### Crystals that contain nickel, maximum atomic spin moments

I ran MS2 calculations in GPAW 26.7.0 for 6 crystals that contain nickel, and the table collects their maximum atomic spin moments. I used structures that had already been relaxed with PBE. The mean atomic mass needs no calculation and follows directly from each formula.

```
crystal,structure,max. spin moment of an atom (μB),mean atomic mass (u)
NiAu,P4/mmm,0.82,127.8
Ni2PBr,R3m,1.09,57.1
Ti4CoNiCu2,P4mm,1.38,54.5
MnNiP,P-62m,2.64,48.2
MnNi2Ge,Heusler,3.53,61.2
Mn2NiSnO6,R3,4.03,38.3
```

Of all entries, Mn2NiSnO6 has the largest maximum atomic spin moment, at 4.03 μB, and NiAu has the smallest, at 0.82 μB. Where the mean atomic mass is higher, the maximum atomic spin moment is usually smaller. MnNi2Ge does not fit the trend. Compared with Ti4CoNiCu2, its mean atomic mass is higher (61.2 u against 54.5 u), while its maximum atomic spin moment is larger (3.53 μB against 1.38 μB).